### Band gap and refractive index of crystals that contain silver

The following 9 crystals that contain silver are listed with their band gap and refractive index, as calculated with r2SCAN+D3(BJ)-ATM in the unnamed program. Unlike the other columns, the mean atomic mass is not calculated but taken from the formula of each crystal.

| crystal | structure | mean atomic mass (u) | band gap (eV) | long-wavelength refractive index |
|---|---|---|---|---|
| TaCuAg2Te4 | P-42m | 121 | 1.32 | 2.70 |
| AgGaS2 | I-42d | 60 | 1.61 | 2.50 |
| Ag2AsPN4 | I-4 | 47 | 1.70 | 2.44 |
| AlGaAg2S4 | I-4 | 55 | 2.08 | 2.39 |
| TaAgO3 | R-3c | 67 | 2.30 | 2.44 |
| AgPN2 | I-42d | 42 | 2.40 | 2.35 |
| AlAgS2 | I-42d | 50 | 2.55 | 2.30 |
| LiTa2AgO6 | R3 | 57 | 2.77 | 2.28 |
| YAgO2 | R-3m | 57 | 2.88 | 2.15 |

The highest refractive index in the table belongs to TaCuAg2Te4 (2.70), the lowest to YAgO2 (2.15). Crystals with a larger band gap tend to have a lower refractive index.

TaAgO3 and AlGaAg2S4 go against this tendency. The band gap of TaAgO3 is larger (2.30 eV against 2.08 eV), while its refractive index is higher: 2.44 against 2.39. A mean refractive index of 2.29 is found for the 3 crystals that contain oxygen, against 2.45 for all other entries.

These calculations say nothing about whether each crystal can be made, and some of the crystals exist only on paper.